The shear moduli of crystals of space group C2/m that contain tin

For 9 crystals of space group C2/m that contain tin, the table gives the shear moduli. These are calculated values, obtained with MACE-MPA-0 in MACE 0.3.16. The mean atomic mass is included for reference and follows from the formula, not from any calculation.

```
crystal      mean atomic mass (u)  shear modulus (GPa)
Ca2SnPbO6                    50.2                 58.3
Sr2SnPbO6                    59.7                 55.9
Ba2SnPbO6                    69.7                 45.5
Ni3Sn2Sb2                    93.9                 41.1
NaLaSn2O6                    49.5                 27.2
VWSn2S8                      60.7                 24.1
SnPb3Te2Se2                 144.2                 20.2
CuAu2Sn3                    135.6                 18.7
HfPtSn2Se8                  103.6                 13.4
```

Crystals with a higher shear modulus mostly have a lower mean atomic mass, though the trend is not strict. The trend does not hold for Sr2SnPbO6 and NaLaSn2O6. With 55.9 GPa against 27.2 GPa, Sr2SnPbO6 has the higher shear modulus, and still its mean atomic mass, at 59.7 u, is higher than that of NaLaSn2O6, at 49.5 u. Taking only the 4 crystals that contain oxygen, the mean shear modulus is 46.7 GPa. The remaining crystals average 23.5 GPa. The shear modulus is highest for Ca2SnPbO6, with 58.3 GPa, and lowest for HfPtSn2Se8, with 13.4 GPa.